Mean nearest-neighbour distance and formation energy across a set of crystals that contain arsenic

The table lists 11 crystals that contain arsenic together with their mean nearest-neighbour distance and formation energy, as calculated with PBEsol in VASP. Unlike the other columns, the mean atomic mass comes straight from the formula rather than from the calculations.

<table>
<tr><th>crystal</th><th>structure</th><th>mean nearest-neighbour distance (Å)</th><th>mean atomic mass (u)</th><th>formation energy (eV/atom)</th></tr>
<tr><td>InBiSbAs</td><td>R3m</td><td>2.9433</td><td>130.1</td><td>0.0676</td></tr>
<tr><td>Ca3Hg3AsP2</td><td>P-6</td><td>2.8797</td><td>95.4</td><td>-0.6295</td></tr>
<tr><td>CsCd4As3</td><td>R-3m</td><td>2.7919</td><td>100.9</td><td>-0.2139</td></tr>
<tr><td>Al2In2SbAs3</td><td>R3m</td><td>2.5616</td><td>78.8</td><td>-0.2127</td></tr>
<tr><td>Al4GaInSb2As4</td><td>Cm</td><td>2.5036</td><td>69.6</td><td>-0.2646</td></tr>
<tr><td>Ga2InAs3</td><td>C222</td><td>2.4895</td><td>79.8</td><td>-0.2593</td></tr>
<tr><td>Ga3SbAs2</td><td>Cm</td><td>2.4819</td><td>80.1</td><td>-0.2292</td></tr>
<tr><td>NaAs3</td><td>R-3m</td><td>2.4437</td><td>61.9</td><td>0.3741</td></tr>
<tr><td>Ga3SbAs2P2</td><td>Cm</td><td>2.4121</td><td>67.8</td><td>-0.1037</td></tr>
<tr><td>In3AsPN</td><td>P3m1</td><td>2.3677</td><td>77.4</td><td>0.0362</td></tr>
<tr><td>Al8SbAs4PN2</td><td>Fmm2</td><td>2.2731</td><td>43.5</td><td>-0.4161</td></tr>
</table>

None of the other crystals reaches the mean nearest-neighbour distance of InBiSbAs, which is 2.9433 Å, and none goes below that of Al8SbAs4PN2, which is 2.2731 Å. Where the mean nearest-neighbour distance is larger, the mean atomic mass is usually higher too. Al2In2SbAs3 and Ga3SbAs2 go against this. The mean nearest-neighbour distance of Al2In2SbAs3 is larger (2.5616 Å versus 2.4819 Å), but its mean atomic mass, 78.8 u, is lower than the 80.1 u of Ga3SbAs2.

These calculations don't settle whether each crystal can be made. A few of them exist only on paper so far.